The table below lists the density of states near the Fermi level and mean nearest-neighbour distance of 11 films that contain tungsten, as calculated with PBEsol in Quantum ESPRESSO 7.5.

```
crystal,crystal structure,film,DOS within 0.2 eV of the Fermi level (states/eV per atom),mean nearest-neighbour distance (Å)
W2MoN3(11-20),P-6m2,5.7 Å,0.403,2.0778
WMoN2(11-20),P-6m2,8.5 Å,0.527,2.1036
WMoSi4(110),Cmme,5.9 Å,0.446,2.4235
Ta2W2Mo3(110),C2/m,4.4 Å,0.983,2.5105
AlRu2W(110),Heusler,10.7 Å,0.583,2.5558
WSi2(001),I4/mmm,11.7 Å,0.509,2.5581
Al3Ir5W2(110),–,"11 Å, W at the surface",0.656,2.5773
AgW3(010),Cmmm,4.4 Å,1.041,2.5995
W2Mo3(001),–,"8 Å, W at the surface",1.305,2.6409
TiW2(11-20),CdI2 type,6.7 Å,1.146,2.6541
Ta2W(010),Fmmm,6.9 Å,1.060,2.7349
```

The density of states near the Fermi level ranged from 0.403 states/eV per atom for W2MoN3(11-20) to 1.305 states/eV per atom for W2Mo3(001). The mean nearest-neighbour distance and the density of states near the Fermi level generally rose together: a larger mean nearest-neighbour distance mostly went with a higher density of states near the Fermi level. One exception was WSi2(001), whose mean nearest-neighbour distance of 2.5581 Å was larger than the 2.5105 Å of Ta2W2Mo3(110), while its density of states near the Fermi level, 0.509 states/eV per atom, was lower than that of Ta2W2Mo3(110), 0.983 states/eV per atom. Although their mean nearest-neighbour distance was almost identical, 2.5773 Å for Al3Ir5W2(110) and 2.5995 Å for AgW3(010), the two differed clearly in density of states near the Fermi level, with 0.656 states/eV per atom against 1.041 states/eV per atom.